Summary of computed density and volume per atom for crystals with the antifluorite structure

Calculations with optB86b-vdW, carried out in VASP, gave the density and volume per atom of 10 crystals with the antifluorite structure shown in the table. The mean atomic mass column was determined from the composition alone and did not depend on the calculations.

```
crystal,density (g/cm³),mean atomic mass (u),volume per atom (Å³)
Pt2Si,14.8,139.4,15.595
Rh2Sb,10.0,109.2,18.042
Pd2Si,8.6,80.3,15.420
Co2P,7.3,49.6,11.261
Ni2Si,6.5,48.5,12.346
In2Sn,6.2,116.1,30.979
Ti2Ni,5.3,51.5,16.250
Al2Ni,4.1,37.6,15.092
Si2Sn,4.1,58.3,23.495
Be2C,2.4,10.0,6.793
```

On the whole, the mean atomic mass and the volume per atom rose together: crystals whose mean atomic mass was higher mostly also had a larger volume per atom. An exception was Pt2Si, whose mean atomic mass of 139.4 u exceeded the 58.3 u of Si2Sn, while its volume per atom of 15.595 Å³ was smaller than the 23.495 Å³ of Si2Sn. With 30.979 Å³, In2Sn showed the largest volume per atom of all entries. At the other end, the volume per atom of Be2C was 6.793 Å³. In the series Ni2Si 12.346 Å³, Pd2Si 15.420 Å³, Pt2Si 15.595 Å³, where only one element changed down a group, the volume per atom increased at each step.